## Calculated density of states near the Fermi level and volume per atom of crystals of space group P4mm

Listed here are 8 crystals of space group P4mm together with their density of states near the Fermi level and volume per atom, which were computed with PBE using VASP.

| crystal | DOS within 0.2 eV of the Fermi level (states/eV per atom) | volume per atom (Å³) |
|---|---|---|
| Nb2CrWN2 | 0.3 | 11.90 |
| Cu4SbAs | 0.3 | 15.63 |
| InNiO3 | 0.3 | 11.79 |
| Cu2Ru2SbAs | 0.4 | 16.46 |
| TiAlCoRh | 0.7 | 13.40 |
| AlPt2Ir2As | 0.7 | 15.95 |
| TiTaCoRu | 0.7 | 14.65 |
| FeNi4Cu2Pt | 0.9 | 11.94 |

Among the entries, Cu2Ru2SbAs has the largest volume per atom at 16.46 Å³, while InNiO3 has the smallest, at 11.79 Å³. Within this set, knowing the volume per atom of a crystal says little about its density of states near the Fermi level. Averaged over the 3 entries that contain arsenic, the volume per atom is 16.01 Å³, compared with 12.74 Å³ for the rest. Similar volumes per atom, 11.90 Å³ for Nb2CrWN2 and 11.94 Å³ for FeNi4Cu2Pt, go here with distinctly different densities of states near the Fermi level, 0.3 states/eV per atom and 0.9 states/eV per atom.